# Table of Fermi velocities for crystals of space group Cmmm

Fermi velocities, calculated with r2SCAN in GPAW, for 12 crystals of space group Cmmm. Values are below. Structures were relaxed beforehand with a different method, PBEsol. Not computed: mean atomic mass. It is fixed by the formula.

| crystal | mean atomic mass (u) | mean Fermi velocity (×10⁵ m/s) |
|---|---|---|
| Al3Cu | 36 | 10.6 |
| TiSi | 38 | 4.8 |
| Al3In | 49 | 12.0 |
| Cr3Ge | 57 | 3.4 |
| FeCo | 57 | 5.8 |
| TiNb | 70 | 3.8 |
| GaAg | 89 | 12.5 |
| NbRu | 97 | 4.7 |
| InAg | 111 | 12.8 |
| TaNb | 137 | 5.6 |
| PdPt3 | 173 | 3.4 |
| TaW | 182 | 6.6 |

Checked mean atomic mass against Fermi velocity. No clear relation in this set. Mean Fermi velocity for the 3 crystals that contain niobium: 4.7 ×10⁵ m/s. For the rest: 8.0 ×10⁵ m/s.